# Crystals that contain silicon: density of states near the Fermi level and formation energy

For this exercise I calculated the density of states near the Fermi level and formation energy of 12 crystals that contain silicon with rev-vdW-DF2, running Quantum ESPRESSO, and collected the results in the table below. The formula alone fixes the mean atomic mass, so this column does not depend on the calculations.

| crystal | structure | DOS within 0.2 eV of the Fermi level (states/eV per atom) | mean atomic mass (u) | formation energy (eV/atom) |
|---|---|---|---|---|
| SiPbN2 | P-6m2 | 0.61 | 65.82 | 0.96 |
| CdSiGe2Te5 | P3m1 | 0.60 | 102.64 | -0.04 |
| SiC | WC type | 0.30 | 20.05 | 1.02 |
| Si4Ge2SnC3 | P3m1 | 0.22 | 41.23 | 0.10 |
| SiSe2 | P6_3/mmc | 0.43 | 62.01 | 0.02 |
| TaSi4Ge2C3 | P3m1 | 0.37 | 47.46 | 0.10 |
| ZrSi4Ge2C3 | P3m1 | 0.29 | 38.49 | 0.03 |
| Si2GeSnC2 | P3m1 | 0.31 | 45.26 | 0.07 |
| Si3SnC2 | P3m1 | 0.26 | 37.83 | 0.09 |
| Ti2Si3C5 | R3m | 0.34 | 24.00 | 0.28 |
| HfSi4Ge2C3 | R3m | 0.31 | 47.21 | 0.04 |
| HfSi3SnC3 | R3m | 0.30 | 52.19 | -0.01 |

The density of states near the Fermi level ranges from 0.22 states/eV per atom for Si4Ge2SnC3 up to 0.61 states/eV per atom for SiPbN2. As a rule, where the density of states near the Fermi level is higher, the mean atomic mass is higher too. Compare SiC with Si4Ge2SnC3: with density of states near the Fermi level values of 0.30 states/eV per atom and 0.22 states/eV per atom, the density of states near the Fermi level of SiC is higher. Its mean atomic mass, however, is lower, at 20.05 u against 41.23 u. A mean density of states near the Fermi level of 0.30 states/eV per atom holds for the 9 crystals that contain carbon, and one of 0.55 states/eV per atom for all others.